# Maximum shift of a host atom and outward shift of the neighbours of point defects in crystals that contain phosphorus

Here we list maximum shift of a host atom and outward shift of the neighbours for 11 point defects in crystals that contain phosphorus. The calculations used r2SCAN and were run in the unnamed code.

| crystal | crystal structure | defect | max. shift of a host atom (Å) | mean outward shift of neighbours (Å) |
|---|---|---|---|---|
| NaSrIn3P4 | P-43m | P-on-In antisite, cell of 36 atoms | 0.20 | -0.19 |
| TiZn3AgP4 | P-43m | P-on-Ti antisite, cell of 36 atoms | 0.14 | -0.13 |
| In5Sb2AsP2 | R3m | In vacancy (next to 1 P and 3 Sb), cell of 29 atoms | 0.56 | -0.44 |
| ZnGeP2 | I-42d | Zn vacancy, cell of 39 atoms | 0.16 | -0.15 |
| AlIn4Sb2P3 | R3m | Al-on-In antisite (site 2 of 4), cell of 30 atoms | 0.15 | -0.14 |
| TaNbP2 | Imm2 | Nb-on-Ta antisite, cell of 32 atoms | 0.00 | 0.00 |
| GaAlP2 | P3m1 | P-on-Al antisite, cell of 36 atoms | 0.07 | 0.03 |
| Al2AsP | P3m1 | Al vacancy (site 5 of 6), cell of 47 atoms | 0.28 | 0.09 |
| GaInP2 | R-3m | Ga-on-P antisite, cell of 28 atoms | 0.43 | 0.24 |
| AlGa6P4N3 | R3m | Al-on-Ga antisite (site 2 of 6), cell of 42 atoms | 0.01 | 0.00 |
| Al2GaIn2P5 | R3m | Al vacancy (site 2 of 2), cell of 29 atoms | 0.09 | 0.06 |

Knowing the maximum shift of a host atom of a crystal here does not help predict its outward shift of the neighbours. The outward shift of the neighbours is largest for the Ga-on-P antisite in GaInP2 and smallest for the In vacancy in In5Sb2AsP2. The values are 0.24 Å and -0.44 Å. The 4 crystals that contain gallium have a mean outward shift of the neighbours of 0.08 Å. The others have a mean of -0.14 Å.